## Formation energy, shear modulus and bulk modulus of crystals that contain zirconium

This table collects calculated values for 12 crystals that contain zirconium. The properties shown are formation energy, shear modulus and bulk modulus, and every value comes from PET-OMat-S calculations in UPET.

```
crystal,formation energy (eV/atom),shear modulus (GPa),bulk modulus (GPa)
Zr2Nb2WC5 (R-3m),-0.539,163,263
ZrTi2CrN4 (P2/m),-1.394,134,250
ZrNbB4 (Immm),-0.861,219,250
Zr3Hf2N5 (Immm),-1.818,131,242
Zr4CN3 (I4/mmm),-1.627,148,235
Zr5SnN8 (F-43m),-1.306,81,186
ZrCo6Ge5Sn (P-6m2),-0.289,84,162
ZrTi6CrC4 (P-6m2),-0.562,45,153
ZrVSiC (R3m),-0.514,48,152
ScZr3N (Cmcm),-0.733,52,99
Sc5ZrGaTe2 (Amm2),-0.701,40,74
Ba2Mg3ZrHfCo2 (Pm),0.125,20,38
```

Among these crystals, the bulk modulus is highest for Zr2Nb2WC5, where it reaches 263 GPa. It is lowest for Ba2Mg3ZrHfCo2, at 38 GPa. As a rule, crystals with a higher shear modulus also have a higher bulk modulus, though the rule does not hold in every case. We can see an exception when we compare ScZr3N with ZrTi6CrC4. ScZr3N has the higher shear modulus (52 GPa against 45 GPa), and yet its bulk modulus of 99 GPa is lower than the 153 GPa of ZrTi6CrC4. One point to remember is that some of these crystals exist only on paper. Calculations of this kind do not show whether they can all be made.